For this table we took 7 crystals of space group P3m1 and ran PET-OMAD-S calculations in UPET to get their elastic constant C33, volume per atom, c-axis lattice thermal conductivity at 300 K and transverse speed of sound.

| crystal | C33 (GPa) | volume per atom (Å³) | c-axis lattice thermal conductivity at 300 K (W/(m K)) | transverse speed of sound (km/s) |
|---|---|---|---|---|
| ScAlInN3 | 432.0 | 10.658 | 8 | 4.5 |
| ScGaInN3 | 371.7 | 11.040 | 5 | 3.7 |
| GaAlP2 | 164.9 | 20.302 | 35 | 3.6 |
| CdZnS2 | 124.3 | 21.900 | 6 | 2.3 |
| ZnCdSe2 | 102.8 | 25.191 | 4 | 1.9 |
| Cd2HgTe3 | 64.1 | 34.386 | 1 | 1.4 |
| MgCd2Te3 | 61.1 | 33.949 | 4 | 1.5 |

The highest transverse speed of sound in the table belonged to ScAlInN3 (4.5 km/s), and the lowest transverse speed of sound belonged to Cd2HgTe3 (1.4 km/s). We ranked the crystals by volume per atom and then by transverse speed of sound and got one order as the exact mirror of the other, crystal for crystal. We grouped together the 4 crystals that contain cadmium. Their transverse speed of sound averaged 1.8 km/s, while the other crystals averaged 3.9 km/s.